For 9 crystals that contain tellurium, the band gaps are given in the following table. The values were obtained from calculations with PBE in VASP 6.6.1. The crystal structures used here had been relaxed beforehand with a different method, PBEsol. Unlike the other values, the mean atomic mass is not a calculated result. It is taken from the formula.

| crystal | band gap (eV) | mean atomic mass (u) |
|---|---|---|
| ZnBeTe2 (P-4m2) | 1.7 | 82 |
| Pb6Te4SeS (Cmmm) | 0.3 | 155 |
| Sr2NiTeO6 (C2/m) | 0.6 | 46 |
| KVTe2 (R3m) | 0.0 | 86 |
| Sc2GeTe3Se (Imm2) | 0.2 | 89 |
| Ga2Au2Te3Se (Fmm2) | 0.0 | 124 |
| Ge2Bi2Te5 (Cm) | 0.3 | 133 |
| Cd5TeSe2S2 (I-4m2) | 0.5 | 91 |
| Bi4Te3Se3 (Pm) | 0.7 | 146 |

No clear relation between mean atomic mass and band gap can be seen in this table. Calculations of this kind do not show whether all of these crystals can be made. Some of them exist only on paper.